For 8 point defects in crystals that contain gallium, we calculated the maximum atomic spin moment and maximum gap near the Fermi level with r2SCAN+D3(BJ) as implemented in the unnamed plane-wave code. The geometries come from an earlier relaxation with r2SCAN.

| crystal | crystal structure | defect | max. spin moment of an atom (μB) | max. gap near the Fermi level (eV) |
|---|---|---|---|---|
| Mg3AlGaO6 | R3m | Ga vacancy, cell of 43 atoms | 0.609 | 3.188 |
| Al3GaO6 | Cm | Cd-doped, cell of 40 atoms | 0.379 | 4.079 |
| Ga2SeS2 | I4_1md | Sn-doped, cell of 30 atoms | 0.223 | 1.068 |
| ZnGa2S4 | I-4 | Cl-doped, cell of 35 atoms | 0.215 | 1.883 |
| AlGa2N3 | Imm2 | Hg-doped, cell of 30 atoms | 0.188 | 2.084 |
| Ga2InP3 | I-4m2 | In vacancy, cell of 29 atoms | 0.117 | 1.255 |
| AlGa2InAs4 | P-4m2 | As vacancy (next to 2 Ga and 2 In), cell of 63 atoms | 0.083 | 0.563 |
| Sc3Al2GaN6 | R3 | N vacancy (site 2 of 4), cell of 23 atoms | 0.076 | 1.124 |

Cd-doped Al3GaO6 shows the largest maximum gap near the Fermi level, 4.079 eV. At the other end, the As vacancy in AlGa2InAs4 has the smallest maximum gap near the Fermi level, 0.563 eV. Crystals with a larger maximum gap near the Fermi level tend to have a larger maximum atomic spin moment as well. A departure from this pattern appears for Hg-doped AlGa2N3 and Sn-doped Ga2SeS2. The maximum gap near the Fermi level is larger for Hg-doped AlGa2N3 (2.084 eV) than for Sn-doped Ga2SeS2 (1.068 eV), yet the maximum atomic spin moment is smaller for Hg-doped AlGa2N3 (0.188 μB) than for Sn-doped Ga2SeS2 (0.223 μB).